### Calculated values of Poisson's ratio, Young's modulus and volume per atom across crystals that contain cadmium

Using PET-MAD-S 1.6 as implemented in UPET 0.3.1, we computed the Poisson's ratio, Young's modulus and volume per atom of 10 crystals that contain cadmium. The table below summarizes these values.

```
crystal      structure  Poisson's ratio  Young's modulus (GPa)  volume per atom (Å³)
NaCdSi          P4/nmm            0.258                   35.8                 23.11
BeCdGe2As4         I-4            0.262                   93.4                 22.52
CdSnTeS         P4/mmm            0.283                   69.1                 26.58
Cd4Te3Se         P-43m            0.346                   36.5                 33.62
ZnCd3TeSeS2         Pm            0.348                   46.6                 26.90
LiCdAg2         P4/mmm            0.358                   52.7                 17.13
Cd4TeSeS2           Pm            0.367                   39.8                 28.49
ZnCdC2N4          R-3m            0.372                   82.4                 11.81
Cd2Hg2SeS3        Pmm2            0.385                   37.1                 26.62
CdHgS2          Pmn2_1            0.387                   39.0                 25.77
```

The highest Poisson's ratio in the table belongs to CdHgS2 (0.387), and the lowest belongs to NaCdSi (0.258). Sorting the crystals by Young's modulus brings no visible order to their Poisson's ratio. With an almost equal Young's modulus, 35.8 GPa for NaCdSi and 36.5 GPa for Cd4Te3Se, the two crystals still differ clearly in their Poisson's ratio: 0.258 against 0.346.